The table lists the minimum direct gap and effective hole mass of 11 crystals of four elements, calculated with MS2 in VASP 6.6.1. Before these calculations, all structures had been relaxed with PBE. The mean atomic mass comes from the chemical formula, not from the calculations.

```
crystal,structure,minimum direct gap (eV),mean atomic mass (u),hole mass (mₑ)
Ba2ScTaO6,P4/mmm,1.36,59.66,1.63
Cs4HfSnI12,R-3m,0.97,130.65,1.08
Ba2TaAlO6,P4/mmm,1.47,57.86,1.42
Ge2CSO,Cc,1.95,41.07,1.61
Ge5Te2SeS2,I4mm,0.56,76.14,0.16
Tl2CdSnTe4,I-42m,0.70,143.78,0.44
ZrHf2TiO8,Cmm2,2.90,52.01,2.06
TaNbAl2O8,C2/m,1.77,37.98,1.71
NaScTeS,R3m,1.58,56.90,0.37
LaAl2BiO6,I-42m,2.65,49.78,1.30
ScAlIn2N4,P4mm,0.94,44.70,0.65
```

Where the effective hole mass is larger, the minimum direct gap is usually larger too. Ba2ScTaO6 and LaAl2BiO6 run against this tendency: Ba2ScTaO6 has the larger effective hole mass (1.63 mₑ against 1.30 mₑ), yet its minimum direct gap is smaller, 1.36 eV against 2.65 eV. The effective hole mass ranges from 0.16 mₑ for Ge5Te2SeS2 to 2.06 mₑ for ZrHf2TiO8. Some of these crystals exist only on paper, and calculations of this kind do not show which can be made.